**Films with (010) faces: calculated work function, surface energy and density of states near the Fermi level**

The work function, surface energy and density of states near the Fermi level given here for 9 films with (010) faces are results of PBEsol calculations run in GPAW with local orbitals.

```
crystal       crystal structure    film  work function (eV)  surface energy (J/m²)  DOS within 0.2 eV of the Fermi level (states/eV per atom)
PbBi(010)                P2_1/m   9.0 Å               3.881                    0.4                                                        0.4
GaAlSb2(010)                 Cm   8.3 Å               4.495                    0.6                                                        0.4
Co2P(010)                  Pnma   6.9 Å               4.543                    3.0                                                        1.2
RuWP2(010)               Pmn2_1  11.6 Å               4.864                    2.5                                                        0.6
Pt2SiGe(010)             P2_1/m   3.6 Å               4.800                    1.2                                                        0.6
CoB(010)                   Cmcm  14.3 Å               4.858                    3.2                                                        0.5
BiSbTe4(010)               C2/m   6.9 Å               4.516                    0.5                                                        0.6
ZrHfIn2(010)             P2_1/m  10.2 Å               3.906                    1.5                                                        0.8
In2SbAs(010)                 Cm   8.5 Å               4.335                    0.5                                                        0.4
```

In general, the surface energy is higher where the work function is larger. BiSbTe4(010) and ZrHfIn2(010) are one exception to this tendency: BiSbTe4(010) has the larger work function (4.516 eV against 3.906 eV), yet its surface energy is lower (0.5 J/m² against 1.5 J/m²).